For 15 crystals of three elements I calculated minimum optical phonon frequency and elastic constant C44 with MACE-MPA-0. The runs were done in MACE 0.3.16, and the results are in the table.

| crystal | min. optical phonon at Γ (cm⁻¹) | C44 (GPa) |
|---|---|---|
| NbRu6Mo (P-6m2) | 93.83 | 113.41 |
| LaMg2Ge2 (P-3m1) | 84.07 | 23.51 |
| TiAlN2 (P-4m2) | 213.55 | 83.31 |
| GaInS3 (R32) | 57.51 | 14.38 |
| Hf3NbO8 (I-42m) | 78.08 | 6.87 |
| Ge3Sn2Pb3 (P3m1) | 15.02 | 3.90 |
| CuSnAs2 (I-42d) | 65.56 | 26.19 |
| Pt4SbP7 (R3) | 109.17 | 101.18 |
| CaRu2O6 (P-31m) | 104.00 | 23.11 |
| HfMnSi (P6_3/mmc) | -95.82 | 69.21 |
| AgBO2 (I-42d) | 108.11 | 83.67 |
| YScAs2 (P4/mmm) | 83.12 | 40.40 |
| AlNiCu2 (F-43m) | 154.95 | 110.80 |
| Al2CoAg (P4mm) | 120.11 | 78.35 |
| CsRbI2 (R-3m) | 41.83 | 6.74 |

The minimum optical phonon frequency of TiAlN2 is the highest in the set (213.55 cm⁻¹), and that of HfMnSi is the lowest (-95.82 cm⁻¹). There is a positive tendency between elastic constant C44 and minimum optical phonon frequency. Where the elastic constant C44 is higher, the minimum optical phonon frequency is mostly higher too. HfMnSi goes against this: its elastic constant C44 is higher than that of Hf3NbO8 (69.21 GPa against 6.87 GPa), yet its minimum optical phonon frequency is lower (-95.82 cm⁻¹ against 78.08 cm⁻¹). Splitting the table, the 3 crystals that contain aluminium average 162.87 cm⁻¹ in minimum optical phonon frequency, against 62.04 cm⁻¹ for all others.

Negative entries in the phonon table are imaginary frequencies, printed with a minus sign by convention. They mean the structure is not stable in this form.